Calculated longitudinal speed of sound, mean nearest-neighbour distance and bulk modulus for crystals that contain antimony

The table below lists longitudinal speed of sound, mean nearest-neighbour distance and bulk modulus for 11 crystals that contain antimony, all calculated with MACE-MPA-0+D3(BJ) in MACE.

```
crystal        structure  longitudinal speed of sound (km/s)  mean nearest-neighbour distance (Å)  bulk modulus (GPa)
InSb            wurtzite                               3.458                                 2.82                44.1
GaInSb2             P3m1                               3.702                                 2.70                48.4
K5NaSb2O8             P2                               4.922                                 2.21                57.0
In4SbAsP2          P-42m                               4.128                                 2.62                59.8
In4SbP3            P-43m                               4.355                                 2.61                63.7
AlGa3SbAs3           R3m                               4.635                                 2.48                66.8
Ga2SbP            Pmc2_1                               4.901                                 2.44                71.3
Ga4SbAsP2          P-42m                               5.053                                 2.42                74.0
YBiSbBrO4         I4/mmm                               4.593                                 2.33                89.7
TaSbO5              Amm2                               6.760                                 1.94               188.7
TaFeSb      half-Heusler                               5.378                                 2.54               247.9
```

Sorting by mean nearest-neighbour distance mostly sorts by longitudinal speed of sound in reverse: crystals with a larger mean nearest-neighbour distance generally show a lower longitudinal speed of sound. The trend breaks for TaFeSb and YBiSbBrO4. With 2.54 Å against 2.33 Å, the mean nearest-neighbour distance of TaFeSb is larger, while its longitudinal speed of sound of 5.378 km/s is higher than the 4.593 km/s of YBiSbBrO4. If we split the table, the 4 crystals that contain indium come to 3.911 km/s on average for longitudinal speed of sound, and the remaining ones to 5.177 km/s. TaSbO5 comes out on top for longitudinal speed of sound with 6.760 km/s, while InSb sits at the bottom with 3.458 km/s.